For each of 8 point defects in crystals that contain rhodium, the table gives substitution energy, distance to the site's neighbours and density of states near the Fermi level. Values are results of r2SCAN+rVV10 calculations carried out with the unnamed code.

| crystal | crystal structure | defect | substitution energy (eV) | mean distance to neighbours (Å) | DOS within 0.4 eV of the Fermi level (states/eV per atom) |
|---|---|---|---|---|---|
| RhMo | R-3m | Ni-doped, −1% biaxial strain in the (0001) plane, cell of 32 atoms | 0.51 | 2.70 | 0.915 |
| Cr3Rh | Pm-3n | Ni-doped, cell of 32 atoms | −0.02 | 2.48 | 1.324 |
| Rh | fcc | Ru-doped, cell of 27 atoms | −0.05 | 2.66 | 1.276 |
| CuRh2Si | Heusler | Zn-doped, cell of 32 atoms | −0.75 | 2.52 | 0.349 |
| Rh3W | P6_3/mmc | Ta-doped, cell of 24 atoms | −1.47 | 2.72 | 0.648 |
| Al4Ni3Rh | P4/mmm | Co-doped, cell of 32 atoms | 0.38 | 2.46 | 0.472 |
| CrRh3 | Cu3Au type | Fe-doped, cell of 32 atoms | 0.29 | 2.67 | 0.971 |
| Al4RhRu3 | Im-3m | Ni-doped, cell of 32 atoms | 0.75 | 2.56 | 0.610 |

In these data the density of states near the Fermi level is not a useful indicator of the distance to the site's neighbours. Of the crystals listed, Ta-doped Rh3W has the largest distance to the site's neighbours, at 2.72 Å, and Co-doped Al4Ni3Rh the smallest, at 2.46 Å.

The defects carry no charge, and the atoms added or removed are exchanged with the pure elements.